For 8 point defects in crystals that contain indium, we compute the outward shift of the neighbours and maximum shift of a host atom with SevenNet-l3i5, using SevenNet, and collect the results in the table below.

| crystal | crystal structure | defect | mean outward shift of neighbours (Å) | max. shift of a host atom (Å) |
|---|---|---|---|---|
| Al4GaInN6 | Cm | Al vacancy (site 3 of 4), cell of 23 atoms | 0.192 | 0.213 |
| ScInN2 | P2/m | Sc vacancy (site 2 of 2), cell of 23 atoms | 0.129 | 0.140 |
| Ga3InO6 | R3 | In vacancy, cell of 39 atoms | 0.105 | 0.282 |
| LiIn | CsCl type | Li-on-In antisite, cell of 32 atoms | 0.035 | 0.060 |
| Al3InO6 | R3 | O vacancy (4-fold site), cell of 39 atoms | -0.045 | 0.595 |
| In5AsP4 | R3m | As-on-In antisite (site 2 of 5), cell of 30 atoms | -0.130 | 0.131 |
| GaInP2 | R3m | Ga-on-In antisite, cell of 28 atoms | -0.133 | 0.145 |
| AlIn2AsP2 | Imm2 | Al vacancy, cell of 29 atoms | -0.182 | 0.196 |

We find no clear connection between the outward shift of the neighbours and the maximum shift of a host atom of these crystals. The largest maximum shift of a host atom we find is that of the O vacancy in Al3InO6, 0.595 Å, and the smallest maximum shift of a host atom is that of the Li-on-In antisite in LiIn, 0.060 Å. For the maximum shift of a host atom, we find a mean of 0.335 Å among the 3 crystals that contain aluminium and a mean of 0.152 Å among the others.